Collected below are 7 crystals of space group P6_3/mmc that contain oxygen and their minimum direct gap, density and lattice parameter c, each value the result of an AM05 calculation in VASP 6.6.1.

| crystal | minimum direct gap (eV) | density (g/cm³) | c (Å) |
|---|---|---|---|
| SiO2 | 5.6 | 1.939 | 8.5871 |
| GeO2 | 3.0 | 2.784 | 9.1586 |
| AlCuO2 | 2.6 | 5.113 | 11.2869 |
| CuScO2 | 2.4 | 4.606 | 11.3242 |
| GaCuO2 | 1.7 | 6.258 | 11.4308 |
| SnO2 | 1.6 | 2.893 | 10.2125 |
| InCuO2 | 0.7 | 6.354 | 11.5428 |

InCuO2 tops the list for density with 6.354 g/cm³, while SiO2 comes last with 1.939 g/cm³. By and large, the higher the density, the larger the lattice parameter c. AlCuO2 and CuScO2 go against this tendency. AlCuO2 has the higher density (5.113 g/cm³ against 4.606 g/cm³), yet its lattice parameter c is smaller than that of CuScO2: 11.2869 Å compared with 11.3242 Å. On average, the density comes to 5.583 g/cm³ for the 4 crystals that contain copper, and to 2.539 g/cm³ for the rest. Along SiO2 1.939 g/cm³, GeO2 2.784 g/cm³, SnO2 2.893 g/cm³, with a single element moving down its group, the density goes up without a break.